Below are 14 point defects in crystals that contain tungsten with their change in volume per atom and distance to the site's neighbours, as calculated using VASP with PBE+D3(BJ).

```
crystal     crystal structure                                                                defect  change in volume (%)  mean distance to neighbours (Å)
NbWSe2S2                 P3m1                                                                25% Cl                  -1.4                           2.5195
W2SeS3                   P3m1                                                               12.5% V                  -1.1                           2.3601
WMoSe2S2                P-3m1                                            Fe-doped, cell of 36 atoms                  -0.8                           2.3798
WMo3Te2Se6               P3m1                                            Br-doped, cell of 36 atoms                  -0.7                           2.6117
TaWS4                   P-6m2                         25% P, +1% biaxial strain in the (0001) plane                  -0.3                           2.4582
NbWS4                   P-6m2                                                               2.78% P                  -0.2                           2.4291
WMo3Se4S4                P3m1                                                              6.25% As                  -0.2                           2.5150
TaWSe2S2                 P3m1                      25% As, −2.4% biaxial strain in the (0001) plane                   0.4                           2.6085
W3MoSeS7                 P3m1                                            Sb-doped, cell of 48 atoms                   0.6                           2.7772
WS2                  P6_3/mmc                                                                25% As                   1.5                           2.6706
WMoTeS3                  P3m1  Sb-doped, −1.5% biaxial strain in the (0001) plane, cell of 24 atoms                   2.0                           2.7804
WSeS                     P3m1                                                              16.7% Bi                   2.2                           2.9510
TaWMo2Se8               P-6m2                                                              16.7% Sb                   2.4                           2.7411
NbWSe4                  P-6m2                                            Bi-doped, cell of 24 atoms                   4.9                           2.7834
```

The largest distance to the site's neighbours in the table belongs to WSeS with 16.7% Bi (2.9510 Å), the smallest to W2SeS3 with 12.5% V (2.3601 Å). Change in volume per atom and distance to the site's neighbours tend to rise together here, with some exceptions. Against the tendency, NbWS4 with 2.78% P shows a larger change in volume per atom than NbWSe2S2 with 25% Cl (-0.2 % vs. -1.4 %), while its distance to the site's neighbours is smaller (2.4291 Å vs. 2.5195 Å).